### Table of mean nearest-neighbour distances for crystals of three elements

The table lists the mean nearest-neighbour distances of 10 crystals of three elements, calculated with PET-OMat-S in UPET. Unlike the other columns, the mean atomic mass requires no calculation beyond the formula.

```
crystal,structure,mean nearest-neighbour distance (Å),mean atomic mass (u)
In2Bi3Sb,P-6m2,3.249,163
Ir4SiGe,P-6m2,2.536,145
BaHfSb2,I4/mmm,3.159,140
GaIr2Ge,Pmc2_1,2.515,132
GaW3N,Pm-3m,2.232,127
MnCo2Pt,Pmm2,2.506,92
NbMoGe4,P4/mmm,2.732,80
BaSnO3,P6_3/mmc,2.248,61
GeSnC2,P3m1,1.984,54
TiH2O,P4/mmm,1.844,16
```

The mean nearest-neighbour distance ranges from 1.844 Å for TiH2O to 3.249 Å for In2Bi3Sb. The table shows a broad positive relation between mean atomic mass and mean nearest-neighbour distance: a higher mean atomic mass usually accompanies a larger mean nearest-neighbour distance. A deviation: GaIr2Ge has mean atomic mass 132 u and mean nearest-neighbour distance 2.515 Å, while NbMoGe4 has mean atomic mass 80 u and mean nearest-neighbour distance 2.732 Å. Although the mean atomic mass of GaIr2Ge is higher, its mean nearest-neighbour distance is smaller.